### Crystals with the fcc structure and their shear modulus, lattice parameter a, transverse speed of sound and density

The table below lists the shear modulus, lattice parameter a, transverse speed of sound and density of 13 crystals with the fcc structure, all calculated with MACE-MPA-0 in MACE.

```
crystal	shear modulus (GPa)	a (Å)	transverse speed of sound (km/s)	density (g/cm³)
Mg	14.6	4.51	2.9	1.76
La	16.6	5.28	1.6	6.27
Pm	21.6	5.17	1.8	6.96
Cu	45.8	3.64	2.3	8.75
Co	105.5	3.52	3.4	8.98
Fe	75.6	3.45	2.9	9.01
Ag	26.2	4.16	1.6	9.94
Pb	9.9	5.00	0.9	11.01
Tc	80.9	3.89	2.7	11.07
Ru	214.8	3.83	4.2	11.96
Rh	149.2	3.84	3.5	12.08
Pt	49.1	3.98	1.5	20.61
Ir	227.7	3.86	3.2	22.26
```

There is a tendency here: where the shear modulus is higher, the transverse speed of sound is mostly higher as well. One exception is Pt compared with Mg. Although the shear modulus of Pt is higher, at 49.1 GPa against 14.6 GPa, its transverse speed of sound of 1.5 km/s is lower than the 2.9 km/s of Mg. No crystal in the table exceeds Ru in transverse speed of sound, which reaches 4.2 km/s there, and none falls below Pb, at 0.9 km/s.